Surface energy and work function of 9 films that contain oxygen, from PBE calculations in GPAW 26.7.0.

| crystal | crystal structure | film | surface energy (J/m²) | work function (eV) |
|---|---|---|---|---|
| RhO2(001) | rutile | 7.8 Å | 1.915 | 5.445 |
| CsO2(100) | I4/mmm | 8.9 Å | 0.181 | 3.498 |
| Ti2O3(100) | Pnma | 15.8 Å | 1.255 | 4.657 |
| TaMoO4(001) | P2_1/c | 5.0 Å | 1.230 | 5.083 |
| PtIrO4(100) | P-42_1m | 4.6 Å | 1.368 | 6.420 |
| CuAgO2(010) | C2/m | 8.5 Å | 1.140 | 4.494 |
| Mg3Zn2O5(100) | C2/m | 13.1 Å | 2.375 | 5.103 |
| HfTaO4(11-20) | R-3m | 3.5 Å | 0.729 | 2.801 |
| VWO4(100) | Cmmm | 6.6 Å | 0.739 | 4.623 |

Mostly, a crystal with a larger work function also has a higher surface energy. For PtIrO4(100) the work function is larger than for Mg3Zn2O5(100) (6.420 eV, 5.103 eV), but the surface energy is lower (1.368 J/m², 2.375 J/m²). Work function is largest for PtIrO4(100) (6.420 eV) and smallest for HfTaO4(11-20) (2.801 eV).